## Point defects in crystals that contain aluminium: density of states near the Fermi level and defect formation energy

This table holds calculated density of states near the Fermi level and defect formation energy of 10 point defects in crystals that contain aluminium. Method: PBE, program: Quantum ESPRESSO.

| crystal | crystal structure | defect | DOS within 0.4 eV of the Fermi level (states/eV per atom) | defect formation energy (eV) |
|---|---|---|---|---|
| AlNiCuAg | F-43m | Ag-on-Cu antisite, cell of 32 atoms | 0.41 | 0.4 |
| Al3CuPt | P3m1 | Cu vacancy, cell of 29 atoms | 0.23 | 0.8 |
| Hf5Al2C3 | R-3m | Al vacancy, cell of 29 atoms | 0.38 | 2.9 |
| Al5Cu3 | Pmm2 | Al-on-Cu antisite (site 1 of 2), cell of 32 atoms | 0.34 | 0.5 |
| Zr10Al6O | P-31m | Al-on-Zr antisite (site 3 of 3), cell of 34 atoms | 0.82 | -0.2 |
| Al8CoCuRu2 | P4/mmm | Cu-on-Al antisite, cell of 24 atoms | 0.39 | 0.6 |
| Al2PtIr | P4/mmm | Al-on-Pt antisite, cell of 32 atoms | 0.28 | 1.9 |
| Al | fcc | O interstitial, cell of 28 atoms | 0.39 | -3.4 |
| Nb2AlC | P6_3/mmc | Al-on-C antisite, −0.75% biaxial strain in the (0001) plane, cell of 32 atoms | 0.38 | 6.0 |
| BaHfAl4 | R3m | Hf vacancy, +1% biaxial strain in the (111) plane, cell of 23 atoms | 0.62 | -0.2 |

Of all crystals here, the Al-on-C antisite in Nb2AlC has the highest defect formation energy and the O interstitial in Al the lowest. The defect formation energy and the density of states near the Fermi level tend to move in opposite directions: a higher defect formation energy mostly comes with a lower density of states near the Fermi level. The Al-on-C antisite in Nb2AlC does not fit this trend. Its defect formation energy is higher than that of the Cu vacancy in Al3CuPt (6.0 eV against 0.8 eV), yet its density of states near the Fermi level is higher (0.38 states/eV per atom against 0.23 states/eV per atom).